The table below lists static permittivity, minimum optical phonon frequency, effective hole mass and maximum zone-centre phonon frequency without LO shift for 7 crystals that contain beryllium, all calculated with PBE in Quantum ESPRESSO.

```
crystal       structure  static relative permittivity  min. optical phonon at Γ (cm⁻¹)  hole mass (mₑ)  max. phonon at Γ, no LO shift (cm⁻¹)
ZnBe3O4            Amm2                             9                            109.2           1.345                                 890.9
Sc3BePS4          P-43m                            15                            110.9           1.120                                 631.9
ZnBeS2             P3m1                             8                            110.9           0.565                                 551.6
ZnBeCdS3           P3m1                            10                             48.7           0.505                                 583.9
CaBe2CS            P3m1                            15                            175.5           0.504                                 841.4
BeCdSi2P4           I-4                            12                            103.0           0.308                                 511.1
NaBeAs     half-Heusler                            13                            233.6           0.213                                 425.3
```

Of all crystals in the table, ZnBe3O4 has the largest effective hole mass (1.345 mₑ) and NaBeAs the smallest effective hole mass (0.213 mₑ). On the whole, crystals with a higher maximum zone-centre phonon frequency without LO shift also have a larger effective hole mass, though not every pair follows this. CaBe2CS and ZnBeS2 don't fit this. The maximum zone-centre phonon frequency without LO shift of CaBe2CS is higher (841.4 cm⁻¹ vs. 551.6 cm⁻¹), but its effective hole mass of 0.504 mₑ is smaller than the 0.565 mₑ of ZnBeS2.

One caveat: calculations of this type can't tell whether all of these crystals can be made, and some are only on paper.